Formation energy and mean nearest-neighbour distance in a set of crystals of four elements

The table below gives the formation energy and mean nearest-neighbour distance of 11 crystals of four elements, calculated with PET-MAD-S 1.6 in UPET.

| crystal | formation energy (eV/atom) | mean nearest-neighbour distance (Å) |
|---|---|---|
| Ba4P2ClF (C2/m) | -2.117 | 3.170 |
| CsSnBrCl2 (P4/mmm) | -1.592 | 3.039 |
| Mg2Cd3Te4S (Cm) | -0.846 | 2.699 |
| Al2In2BiAs3 (Pm) | -0.335 | 2.538 |
| AlGaInAs3 (P3m1) | -0.445 | 2.486 |
| Al3In3Sb4N2 (P3m1) | -0.072 | 2.348 |
| ScGaTe2H2 (Pmm2) | -0.353 | 2.226 |
| Ti2VCN2 (C2) | -1.479 | 2.076 |
| Al6InAs2N5 (Imm2) | -0.930 | 2.006 |
| Y2GaBN4 (Pm) | -1.168 | 1.804 |
| ZrSi4GeN8 (I-4) | -1.020 | 1.763 |

The mean nearest-neighbour distance and the formation energy do not appear to be related in any consistent way here. Among the crystals that contain indium, 4 in all, the mean formation energy comes to -0.446 eV/atom, whereas the other entries give a mean of -1.225 eV/atom.